# Computed phonon-limited resistivity at 300 K, mean nearest-neighbour distance and electron mean free path at 300 K across crystals that contain copper

All 11 crystals that contain copper in the table were run with PBEsol in the unnamed code, and the columns give phonon-limited resistivity at 300 K, mean nearest-neighbour distance and electron mean free path at 300 K.

| crystal | structure | resistivity from phonons at 300 K (μΩ cm) | mean nearest-neighbour distance (Å) | electron mean free path at 300 K (nm) |
|---|---|---|---|---|
| TaAl6Cu | P4/mmm | 27 | 2.744 | 4.36 |
| BaNiCu2 | R3m | 12 | 2.536 | 10.69 |
| Cu2Ag | cubic Laves | 4 | 2.553 | 23.75 |
| CuAgGe2 | P-3m1 | 16 | 2.506 | 6.03 |
| ZnCu | CsCl type | 4 | 2.520 | 16.58 |
| CuAgSb2 | P-3m1 | 15 | 2.697 | 7.07 |
| ScInCu2 | Heusler | 14 | 2.735 | 9.87 |
| CuAu | P4/mmm | 3 | 2.676 | 30.40 |
| Al4CuIr | I422 | 18 | 2.544 | 6.96 |
| Cu3Si | I4/mmm | 6 | 2.531 | 17.00 |
| AlCu | WC type | 8 | 2.567 | 18.72 |

No clear trend links mean nearest-neighbour distance to phonon-limited resistivity at 300 K in this set.